Calculated net spin moment per atom and volume per atom for 17 crystals that contain vanadium follow. Method: PBEsol, program: VASP 6.6.1. The mean atomic mass column comes from the chemical formula, not from the calculations.

| crystal | net moment per atom (μB) | volume per atom (Å³) | mean atomic mass (u) |
|---|---|---|---|
| LiVH4 (I4_1md) | 0.33 | 7.864 | 10.3 |
| V2CN (P-3m1) | 0.11 | 8.743 | 32.0 |
| VAl3O6 (R-3) | 0.20 | 8.894 | 22.8 |
| Hf2VN3 (P2_1/m) | 0.16 | 10.503 | 75.0 |
| Sr2VPO6 (P4/mmm) | 0.14 | 10.787 | 35.3 |
| NbVO4 (P2_1) | 0.33 | 10.802 | 34.6 |
| Hf2VRuO8 (Cmm2) | 0.07 | 11.156 | 53.1 |
| VGaCo2 (Heusler) | 0.50 | 11.470 | 59.6 |
| VF3 (R-3c) | 0.50 | 12.561 | 27.0 |
| V2Mn2SiGe (P4mm) | 0.49 | 12.677 | 52.1 |
| Zr2HfVO8 (C222) | 0.08 | 13.198 | 45.0 |
| TiVCo4Sn2 (P4/mmm) | 0.60 | 13.294 | 71.5 |
| NaV2O5 (Cmcm) | 0.12 | 14.078 | 25.6 |
| V2NiPt5Si8 (Pm) | 0.06 | 14.205 | 85.0 |
| VS2 (Pa-3) | 0.47 | 15.844 | 38.4 |
| TaVS4 (Cmmm) | 0.10 | 18.313 | 60.0 |
| Nb3VSe6 (P6_322) | 0.20 | 19.367 | 80.3 |

Net spin moment per atom ranges from 0.06 μB for V2NiPt5Si8 to 0.60 μB for TiVCo4Sn2. In this set, mean atomic mass does not follow net spin moment per atom in any clear way. Averaged over the 3 crystals that contain hafnium, net spin moment per atom is 0.10 μB. Over the remaining crystals it is 0.30 μB.